**Calculated elastic constant C12 and elastic constant C11 for crystals of space group P4/mmm**

What you see in the table are the elastic constant C12 and elastic constant C11 of 9 crystals of space group P4/mmm, calculated with PBE+D3(BJ) using CP2K.

\begin{tabular}{lrr}
\hline
crystal & C12 (GPa) & C11 (GPa) \\
\hline
CsRbI2 & 10 & 22.7 \\
CsRbCl2 & 15 & 31.8 \\
RbSrIBr2 & 5 & 45.1 \\
RbSnIBr2 & 7 & 49.8 \\
RbGeIBr2 & 12 & 54.9 \\
SrCaF4 & 56 & 118.2 \\
SrMgF4 & 65 & 120.6 \\
SrGe2PbO6 & 95 & 262.4 \\
SrCaGe2O6 & 99 & 288.9 \\
\hline
\end{tabular}

The elastic constant C11 and the elastic constant C12 mostly go up together here. Where the elastic constant C11 is higher, the elastic constant C12 is usually higher too. One pair that breaks the pattern is RbSrIBr2 and CsRbI2. The elastic constant C11 of RbSrIBr2 is 45.1 GPa and that of CsRbI2 is 22.7 GPa, yet the elastic constant C12 of RbSrIBr2, 5 GPa, is lower than the 10 GPa of CsRbI2. Look also at RbSnIBr2 and CsRbCl2. Here RbSnIBr2 has the higher elastic constant C11, 49.8 GPa against 31.8 GPa, while its elastic constant C12, at 7 GPa, is lower than that of CsRbCl2, which is 15 GPa.